## Gap between filled and empty levels and maximum atomic spin moment of point defects in crystals that contain silicon

The table contains 9 point defects in crystals that contain silicon. For each crystal it shows the gap between filled and empty levels and maximum atomic spin moment, calculated with PBE0 in VASP. The crystal structures were relaxed beforehand with a different method, PBEsol.

```
crystal	crystal structure	defect	gap between filled and empty levels (eV)	max. spin moment of an atom (μB)
TiSi3C4	R3m	H interstitial, cell of 33 atoms	0.000	0.225
SiO2	P3_121	16.7% Sb	2.436	0.240
Y2Si2O7	C2/m	25% Al	1.494	0.556
ZnSiN2	R3m	Zn vacancy, cell of 27 atoms	1.859	0.400
TiSi3O8	Immm	F-doped, cell of 36 atoms	0.000	0.558
SnSiO4	P2	8.33% N	3.194	0.595
TiSiO4	P321	4.17% N	2.638	0.587
SiPbC2	P3m1	Si vacancy (site 2 of 3), cell of 35 atoms	0.000	0.006
Si3N4	P6_3/m	N vacancy (site 1 of 2), cell of 41 atoms	0.000	0.111
```

As a rule of thumb for this table, the larger the gap between filled and empty levels, the larger the maximum atomic spin moment. Not every pair of crystals follows it. Compare SiO2 with 16.7% Sb and F-doped TiSi3O8. SiO2 with 16.7% Sb has the larger gap between filled and empty levels, 2.436 eV against 0.000 eV. Its maximum atomic spin moment, however, is smaller: 0.240 μB against 0.558 μB. For the 5 crystals that contain oxygen, the mean gap between filled and empty levels is 1.952 eV, compared with 0.465 eV for the others.